We consider 7 crystals of space group P4/mmm. Their elastic constant C13, elastic constant C11, c-axis thermal expansion coefficient at 300 K and Young's modulus, given in the table, are results of PET-OMAD-S calculations carried out in UPET 0.3.1.

<table>
<tr><th>crystal</th><th>C13 (GPa)</th><th>C11 (GPa)</th><th>c-axis thermal expansion coefficient at 300 K (×10⁻⁶/K)</th><th>Young's modulus (GPa)</th></tr>
<tr><td>Al3Cu</td><td>61</td><td>144.9</td><td>−11.40</td><td>101.69</td></tr>
<tr><td>Hg2Pd</td><td>72</td><td>136.8</td><td>−0.30</td><td>71.10</td></tr>
<tr><td>Hg2Pt</td><td>88</td><td>155.4</td><td>2.29</td><td>79.43</td></tr>
<tr><td>WMo3</td><td>186</td><td>433.0</td><td>5.44</td><td>267.17</td></tr>
<tr><td>Zr2CN</td><td>95</td><td>427.1</td><td>6.05</td><td>375.09</td></tr>
<tr><td>Hf2CN</td><td>93</td><td>464.9</td><td>6.20</td><td>416.63</td></tr>
<tr><td>NbIr</td><td>212</td><td>395.6</td><td>15.14</td><td>247.76</td></tr>
</table>

A general tendency may be observed here: the higher the elastic constant C11, the higher, as a rule, the Young's modulus. Consider, as a counterexample, Hg2Pt and Al3Cu. The elastic constant C11 is 155.4 GPa for Hg2Pt and 144.9 GPa for Al3Cu, whereas the Young's modulus is 79.43 GPa and 101.69 GPa, so the Young's modulus of Hg2Pt is lower despite its higher elastic constant C11. Among these crystals, Hf2CN has the highest elastic constant C11 and Hg2Pd the lowest.